Calculated maximum atomic spin moment and formation energy for crystals that contain germanium

The table lists the maximum atomic spin moment and formation energy of 6 crystals that contain germanium, all calculated with PBEsol in VASP.

```
crystal      structure  max. spin moment of an atom (μB)  formation energy (eV/atom)
Fe2Co4GePb      P4/mmm                              2.79                       0.058
MnCoGe        P6_3/mmc                              2.49                      -0.233
Mn2NiPd3Ge3       Amm2                              3.38                      -0.294
Ti3V3Si2Ge       P-62m                              0.48                      -0.587
Pr2InGe2        P4/mbm                              2.01                      -0.716
NdIrGe3           I4mm                              3.07                      -0.718
```

The formation energy ranges from -0.718 eV/atom for NdIrGe3 up to 0.058 eV/atom for Fe2Co4GePb. Sorting the crystals by maximum atomic spin moment leaves their formation energy without any recognisable pattern. These results say nothing about whether every crystal listed can be synthesised, and some are known only as computed structures.